## Results for sheets that contain tin: band gap and electron affinity

Calculated with LDA in PySCF, the band gap and electron affinity of 6 sheets that contain tin are collected in the table below. Before these calculations, all structures had been relaxed with rev-vdW-DF2.

```
crystal                    form  band gap (eV)  electron affinity (eV)
Sn2SeS             single layer            1.1                    3.75
PtSn3Se8               2 layers            0.8                    5.24
GeSnSeS                2 layers            0.8                    4.27
PtSnSe2S2              2 layers            0.7                    4.81
SnSe                   3 layers            0.6                    4.05
SnSb2Te4   parallel, Te over Sb            0.4                    4.55
```

Across the table, the band gap says little about the electron affinity. The band gap ranges from 0.4 eV for SnSb2Te4 to 1.1 eV for Sn2SeS.